Change in volume per atom, density of states near the Fermi level and distance to the site's neighbours of point defects in crystals that contain indium

The table lists the change in volume per atom, density of states near the Fermi level and distance to the site's neighbours of 6 point defects in crystals that contain indium. All values were calculated with r2SCAN+D3(BJ) in VASP.

| crystal | crystal structure | defect | change in volume (%) | DOS within 0.4 eV of the Fermi level (states/eV per atom) | mean distance to neighbours (Å) |
|---|---|---|---|---|---|
| Mg2In | P-62m | 16.7% Au | -4.0 | 0.331 | 3.027 |
| In3Sb2P | P3m1 | 25% Ge | -3.4 | 0.205 | 2.659 |
| Al5InAs6 | P-3m1 | Si-doped, cell of 36 atoms | -0.1 | 0.236 | 2.603 |
| InBSbN | P3m1 | 25% Si, −1.2% biaxial strain in the (0001) plane | 4.0 | 0.150 | 1.941 |
| GaIn5As3N3 | P31m | Sb-doped, cell of 36 atoms | 1.3 | 0.194 | 2.671 |
| AlInAs2 | P-3m1 | 25% Sn | 7.5 | 0.288 | 3.086 |

The distance to the site's neighbours mostly follows the density of states near the Fermi level. A higher density of states near the Fermi level usually comes with a larger distance to the site's neighbours. Compare Si-doped Al5InAs6 with Sb-doped GaIn5As3N3. With 0.236 states/eV per atom against 0.194 states/eV per atom, Si-doped Al5InAs6 has the higher density of states near the Fermi level. Its distance to the site's neighbours, however, is smaller, at 2.603 Å against 2.671 Å.